# Bismuth-doped crystals: substitution energy and change in volume per atom

For 10 bismuth-doped crystals I calculated substitution energy and change in volume per atom with PBEsol. The runs were done in Quantum ESPRESSO, and the results are in the table.

```
crystal    crystal structure                      defect  substitution energy (eV)  change in volume (%)
SrTiO3      cubic perovskite  Bi-doped, cell of 40 atoms                      5.66                  0.09
Ag3SbS3                  R3c  Bi-doped, cell of 28 atoms                     −0.07                  0.29
InN                 wurtzite  Bi-doped, cell of 36 atoms                      1.91                  1.57
Sr2ZrTiO6               I4/m  Bi-doped, cell of 40 atoms                      8.48                  1.62
TiC                rock salt  Bi-doped, cell of 32 atoms                      9.31                  3.67
HfTi2CN2               P-3m1  Bi-doped, cell of 24 atoms                      8.27                  3.93
SrSi2                 P4_332  Bi-doped, cell of 24 atoms                      0.84                  4.43
ZrHfTiN3                P3m1  Bi-doped, cell of 24 atoms                      8.09                  5.51
MgO                rock salt  Bi-doped, cell of 32 atoms                      8.68                  8.16
HfNbO4                 P-4m2  Bi-doped, cell of 24 atoms                      1.52                  8.90
```

Of all entries, Bi-doped HfNbO4 has the largest change in volume per atom, at 8.90 %. Bi-doped SrTiO3 has the smallest, at 0.09 %. I see no consistent connection between substitution energy and change in volume per atom in these data. Only neutral defects are considered, and their energies take the pure elements as the source and sink of atoms.